The table below contains 7 point defects in crystals that contain oxygen. For each of them it gives the gap between filled and empty levels, outward shift of the neighbours and maximum atomic spin moment, which were calculated with PBEsol using VASP 6.6.1.

<table>
<tr><th>crystal</th><th>crystal structure</th><th>defect</th><th>gap between filled and empty levels (eV)</th><th>mean outward shift of neighbours (Å)</th><th>max. spin moment of an atom (μB)</th></tr>
<tr><td>Al2Ga2SiO8</td><td>C2/m</td><td>Al vacancy, cell of 25 atoms</td><td>0.000</td><td>0.16</td><td>0.54</td></tr>
<tr><td>ZnCdSnO4</td><td>Imma</td><td>Cd-on-Sn antisite, cell of 28 atoms</td><td>0.000</td><td>0.15</td><td>0.26</td></tr>
<tr><td>GaInO3</td><td>R3c</td><td>In vacancy, cell of 39 atoms</td><td>0.000</td><td>0.14</td><td>0.39</td></tr>
<tr><td>SrTiO3</td><td>R3m</td><td>Sr vacancy, cell of 34 atoms</td><td>0.000</td><td>0.08</td><td>0.10</td></tr>
<tr><td>Li14P2N6O3</td><td>P-3</td><td>N vacancy, cell of 24 atoms</td><td>0.187</td><td>−0.05</td><td>0.05</td></tr>
<tr><td>Si4SeN4O</td><td>Cm</td><td>N vacancy (site 2 of 2), cell of 29 atoms</td><td>0.000</td><td>−0.10</td><td>0.15</td></tr>
<tr><td>SiO2</td><td>P3_121</td><td>Si vacancy, cell of 26 atoms</td><td>0.204</td><td>−0.15</td><td>0.83</td></tr>
</table>

The outward shift of the neighbours ranges from −0.15 Å for the Si vacancy in SiO2 to 0.16 Å for the Al vacancy in Al2Ga2SiO8. In most cases, a crystal whose outward shift of the neighbours is larger has a gap between filled and empty levels that is smaller, although there are exceptions. Compare the N vacancy in Li14P2N6O3 with the N vacancy in Si4SeN4O. Although the N vacancy in Li14P2N6O3 has the larger outward shift of the neighbours (−0.05 Å, against −0.10 Å for the N vacancy in Si4SeN4O), its gap between filled and empty levels of 0.187 eV is larger than the 0.000 eV of the N vacancy in Si4SeN4O. Among the crystals, 3 contain silicon. Their mean outward shift of the neighbours is −0.03 Å, compared with 0.08 Å for the others.